## Crystals of three elements: calculated volume per atom, density and band gap

I calculated the volume per atom, density and band gap of 11 crystals of three elements with SCAN, using VASP 6.6.1, and collect the results in the table below.

| crystal | structure | volume per atom (Å³) | density (g/cm³) | band gap (eV) |
|---|---|---|---|---|
| SiGeO4 | P-42_1m | 8.56 | 5.3 | 3.71 |
| Si2N2O | Cmc2_1 | 11.81 | 2.8 | 5.60 |
| TiRe2Mo | Heusler | 14.84 | 14.4 | 0.00 |
| HfPbS3 | cubic perovskite | 23.80 | 6.7 | 0.84 |
| InCuSe2 | P-4m2 | 24.37 | 5.7 | 0.00 |
| CoRuB2 | P2_1/m | 8.59 | 8.8 | 0.00 |
| Hf4C3N | Pm-3m | 12.03 | 13.2 | 0.00 |
| Al2CdSe4 | spinel | 22.76 | 5.0 | 1.97 |
| TiSiO4 | Cmmm | 9.08 | 4.3 | 1.45 |
| Na2PtF6 | P-3m1 | 11.98 | 5.5 | 2.95 |
| HfMoN2 | P-6m2 | 10.63 | 11.8 | 0.00 |

Averaged over the 3 crystals that contain silicon, the band gap is 3.59 eV. For the other crystals the mean is 0.72 eV. As a rule, though not without exception, a crystal with a larger band gap has a lower density here. This does not hold for SiGeO4 and TiSiO4. Although SiGeO4 has the larger band gap (3.71 eV against 1.45 eV), its density (5.3 g/cm³) is higher than that of TiSiO4 (4.3 g/cm³).